Elastic constant C33, Young's modulus and mean nearest-neighbour distance across crystals of space group R-3

For 9 crystals of space group R-3 the elastic constant C33, Young's modulus and mean nearest-neighbour distance were computed with EAM, using LAMMPS, and the results are listed below. The mean atomic mass is listed for reference. It is fixed by the formula rather than computed.

```
crystal   C33 (GPa)  mean atomic mass (u)  Young's modulus (GPa)  mean nearest-neighbour distance (Å)
W6Mo          510.0                   171                  395.6                               2.7353
TaW6          494.4                   183                  367.9                               2.7293
WMo6          439.0                   109                  336.0                               2.7274
Ta3Ni4        322.8                   111                  191.2                               2.4817
ZrTiTa12      287.4                   165                  169.7                               2.8343
TiTa6         286.8                   162                  167.6                               2.8355
Ag6Au         169.4                   121                   87.3                               2.8589
Al6Ag         130.3                    39                   71.5                               2.8488
TaAl10Cu      116.4                    43                   63.8                               2.8211
```

Looking at the elastic constant C33, the range runs from 116.4 GPa for TaAl10Cu up to 510.0 GPa for W6Mo. The order by Young's modulus and the order by elastic constant C33 are identical for every crystal in the table.